For 14 crystals with the zinc-blende structure, the table gives the volume per atom and density as calculated with PBEsol+D3(BJ) in the unnamed plane-wave code. The mean atomic mass requires no calculation of the crystal. It follows from the formula alone.

| crystal | mean atomic mass (u) | volume per atom (Å³) | density (g/cm³) |
|---|---|---|---|
| InP | 72.90 | 24.7 | 4.90 |
| CoO | 37.47 | 10.2 | 6.11 |
| BP | 20.89 | 11.3 | 3.07 |
| GaSb | 95.74 | 27.6 | 5.77 |
| BN | 12.41 | 5.8 | 3.55 |
| InAs | 94.87 | 27.3 | 5.76 |
| CdS | 72.23 | 24.0 | 4.99 |
| AlAs | 50.95 | 22.2 | 3.81 |
| HgTe | 164.09 | 33.2 | 8.20 |
| BeTe | 68.31 | 21.2 | 5.35 |
| HgSe | 139.78 | 27.9 | 8.31 |
| AlN | 20.49 | 10.3 | 3.30 |
| MgS | 28.18 | 21.9 | 2.14 |
| CuI | 95.22 | 25.2 | 6.29 |

As a tendency, the mean atomic mass is higher in those crystals whose volume per atom is larger. The tendency does not hold for BP and CoO. Although BP has a larger volume per atom (11.3 Å³, compared with 10.2 Å³), its mean atomic mass is lower: 20.89 u against 37.47 u. With 33.2 Å³, HgTe has the largest volume per atom of all, while the volume per atom of BN, 5.8 Å³, is the smallest in the table.